Here we turn to 10 crystals with the wurtzite structure. Their lattice parameter c and bulk modulus, as listed in the table, come from calculations with PBEsol performed in VASP 6.6.1.

```
crystal  c (Å)  bulk modulus (GPa)
AgI       7.45                  34
CuCl      6.19                  62
AgBr      7.03                  37
AlP       6.34                  87
InAs      7.06                  55
CuS       6.19                  94
WN        6.41                 323
HgTe      7.55                  42
BeTe      6.53                  60
AgCl      6.67                  39
```

The series AgCl 6.67 Å, AgBr 7.03 Å, AgI 7.45 Å descends one group of the periodic table, and the lattice parameter c increases steadily along it. A higher bulk modulus generally goes along with a smaller lattice parameter c in this table. The tendency is not without exceptions. Thus WN has a higher bulk modulus than CuCl (323 GPa against 62 GPa), yet its lattice parameter c is larger: 6.41 Å compared with 6.19 Å.